## Distance to the site's neighbours and maximum gap near the Fermi level in antimony-doped crystals

The following table gives distance to the site's neighbours and maximum gap near the Fermi level for 12 antimony-doped crystals. Each value is a calculated one. The method is LDA, and the program is CP2K.

| crystal | crystal structure | defect | mean distance to neighbours (Å) | max. gap near the Fermi level (eV) |
|---|---|---|---|---|
| SiH | P-3m1 | Sb-doped, cell of 36 atoms | 1.6985 | 1.61 |
| Zr2SiGeO8 | P-4m2 | Sb-doped, cell of 24 atoms | 1.9668 | 3.12 |
| Si3GeO8 | Immm | Sb-doped, cell of 48 atoms | 2.0274 | 2.31 |
| SiC | zinc blende | Sb-doped, cell of 32 atoms | 2.0631 | 1.36 |
| PbO | P6_3mc | Sb-doped, cell of 32 atoms | 2.0989 | 1.08 |
| Si2GeC | I-42d | Sb-doped, cell of 32 atoms | 2.4954 | 0.21 |
| SiGe3 | R3m | Sb-doped, cell of 28 atoms | 2.5846 | 0.37 |
| SiGe6 | Cm | Sb-doped, cell of 28 atoms | 2.5996 | 0.27 |
| Sc2Ge2Te5 | P-3m1 | Sb-doped, cell of 36 atoms | 2.8257 | 0.31 |
| Zn3CdTe2Se2 | Cmm2 | Sb-doped, cell of 32 atoms | 2.8756 | 0.98 |
| GeTe | R3m | Sb-doped, cell of 32 atoms | 2.8935 | 0.24 |
| Mg2Ge | antifluorite | Sb-doped, cell of 24 atoms | 2.9317 | 0.27 |

There is an inverse trend between the distance to the site's neighbours and the maximum gap near the Fermi level. Crystals with a larger distance to the site's neighbours mostly show a smaller maximum gap near the Fermi level. An exception is Sb-doped Zn3CdTe2Se2. Its distance to the site's neighbours of 2.8756 Å is larger than the 2.4954 Å of Sb-doped Si2GeC. Its maximum gap near the Fermi level of 0.98 eV is larger than the 0.21 eV of Sb-doped Si2GeC.

The mean maximum gap near the Fermi level is 2.17 eV for the 3 crystals that contain oxygen. It is 0.62 eV for the remaining ones. In this table, the maximum gap near the Fermi level of Sb-doped Zr2SiGeO8 is the largest, at 3.12 eV. That of Sb-doped Si2GeC is the smallest, at 0.21 eV.